This table gives calculated values, not measured ones: the density of states near the Fermi level, substitution energy and distance to the site's neighbours of 10 germanium-doped crystals that contain platinum, obtained with r2SCAN in the unnamed plane-wave code.

\begin{tabular}{lrrrrr}
\hline
crystal & crystal structure & defect & DOS within 0.4 eV of the Fermi level (states/eV per atom) & substitution energy (eV) & mean distance to neighbours (Å) \\
\hline
AlPt3 & Cu3Au type & Ge-doped, cell of 32 atoms & 0.6 & 1.8 & 2.775 \\
LaPt3Si & P4mm & Ge-doped, cell of 30 atoms & 0.5 & 0.8 & 2.452 \\
Ni3Pd2Pt3Si4 & Pm & Ge-doped, cell of 24 atoms & 0.2 & 0.8 & 2.474 \\
InPt7 & Fm-3m & Ge-doped, cell of 32 atoms & 1.0 & 0.7 & 2.780 \\
Al4CuPt & R-3m & Ge-doped, cell of 24 atoms & 0.3 & 0.7 & 2.519 \\
In2Pt & antifluorite & Ge-doped, cell of 24 atoms & 0.4 & 0.6 & 2.651 \\
TiPt3Si4 & Pm & Ge-doped, cell of 32 atoms & 0.4 & 0.3 & 2.665 \\
ZrPt3Si4 & Pm & Ge-doped, cell of 32 atoms & 0.4 & 0.1 & 2.761 \\
LaGa2PtIr & Cmme & Ge-doped, cell of 30 atoms & 0.5 & -0.1 & 2.475 \\
Al3NiCuPt & R3m & Ge-doped, cell of 24 atoms & 0.4 & -0.8 & 2.745 \\
\hline
\end{tabular}

Sorting by density of states near the Fermi level leaves the substitution energy without a recognizable pattern.

The defects are neutral, and their energies refer to atoms exchanged with the pure elements.